# Calculated bulk modulus, elastic constant C33, elastic constant C11 and elastic constant C13 of crystals that contain tantalum

Each row gives the bulk modulus, elastic constant C33, elastic constant C11 and elastic constant C13 of one of 14 crystals that contain tantalum, as calculated with SevenNet-l3i5 in SevenNet 0.13.0.

| crystal | structure | bulk modulus (GPa) | C33 (GPa) | C11 (GPa) | C13 (GPa) |
|---|---|---|---|---|---|
| LaTaTe2O2 | R-3m | 111.4 | 178.2 | 148 | 88.6 |
| BaTaAsO2 | P4/mmm | 132.6 | 247.4 | 269 | 36.0 |
| ZrTaSiC | R3m | 173.3 | 275.0 | 274 | 134.7 |
| Cs3Ta2NbO9 | P-3m1 | 174.5 | 306.3 | 315 | 108.6 |
| Hf3Ta3Al6C10 | P-3m1 | 211.6 | 348.1 | 375 | 122.5 |
| TaCuIr2 | P4/mmm | 279.4 | 359.0 | 386 | 259.5 |
| Zr2TaC2N | P-3m1 | 252.8 | 403.9 | 423 | 173.2 |
| TaMoN | P3m1 | 271.9 | 439.0 | 354 | 238.2 |
| Hf2TaC2N | P-3m1 | 268.1 | 439.3 | 443 | 183.3 |
| TaNbVC3 | P3m1 | 310.9 | 453.0 | 520 | 225.4 |
| Zr2Ta3NbN6 | P-6m2 | 292.0 | 506.6 | 479 | 195.2 |
| TaNbN2 | P4/mmm | 321.1 | 541.3 | 369 | 219.6 |
| TaNbC2 | P-3m1 | 268.6 | 588.4 | 437 | 173.7 |
| Ta4V2C3N3 | P-62m | 268.5 | 726.1 | 383 | 175.3 |

The highest bulk modulus in the table belongs to TaNbN2 (321.1 GPa), the lowest to LaTaTe2O2 (111.4 GPa). Where the elastic constant C13 is higher, the bulk modulus is mostly higher too.

The tendency fails for TaCuIr2 and TaNbN2. Although TaCuIr2 has the higher elastic constant C13 (259.5 GPa against 219.6 GPa), its bulk modulus is lower (279.4 GPa against 321.1 GPa). TaMoN and Zr2Ta3NbN6 also break the trend. TaMoN has the higher elastic constant C13, 238.2 GPa against 195.2 GPa, yet its bulk modulus is lower than that of Zr2Ta3NbN6, 271.9 GPa against 292.0 GPa.